Here we look at 16 crystals that contain yttrium. For each one, the table gives the elastic constant C44, bulk modulus, volume per atom and refractive index as calculated with PBEsol using VASP 6.6.1.

```
crystal    structure  C44 (GPa)  bulk modulus (GPa)  volume per atom (Å³)  long-wavelength refractive index
YInN2       I4_1/amd        112               168.8                  13.5                              3.06
YGaN2           R-3m         62               186.2                  11.8                              3.01
YGaN2            R3m          4               128.6                  14.6                              2.75
YGaN2          P-4m2         27               136.9                  14.4                              2.68
Y3Al2InN6       P31m         44               133.2                  14.8                              2.59
YBi2ClO4      P4/mmm         23                77.9                  16.3                              2.40
Y2SO2          P-3m1         83               127.6                  16.0                              2.29
YTaGe2O8         I-4         67               213.8                  10.5                              2.23
KYMgN2         P-4m2          3                41.2                  21.2                              2.22
YGaIn2O6       P-6m2         57               156.2                  13.1                              2.17
YTaSi2O8         I-4         86               233.1                   9.9                              2.14
Y2ScAlO6         R-3         61               155.3                  11.2                              2.12
YInO3            R3c         58               150.8                  13.5                              2.12
Y2O3            R-3c         66               147.0                  14.3                              2.05
Y3AlO6            R3         75               153.4                  12.5                              2.05
Na3CaYS4       P-43m         12                42.3                  26.7                              2.00
```

Next, compare volume per atom and bulk modulus. In this table, a larger volume per atom usually goes along with a lower bulk modulus. Not every pair follows it. Compare YInN2 and Y3AlO6: the volume per atom of YInN2 is 13.5 Å³, that of Y3AlO6 is 12.5 Å³, but for the bulk modulus we find 168.8 GPa for YInN2 and 153.4 GPa for Y3AlO6, so the bulk modulus of YInN2 is higher. Among these crystals, YTaSi2O8 has the highest bulk modulus (233.1 GPa). The lowest value, 41.2 GPa, is found for KYMgN2.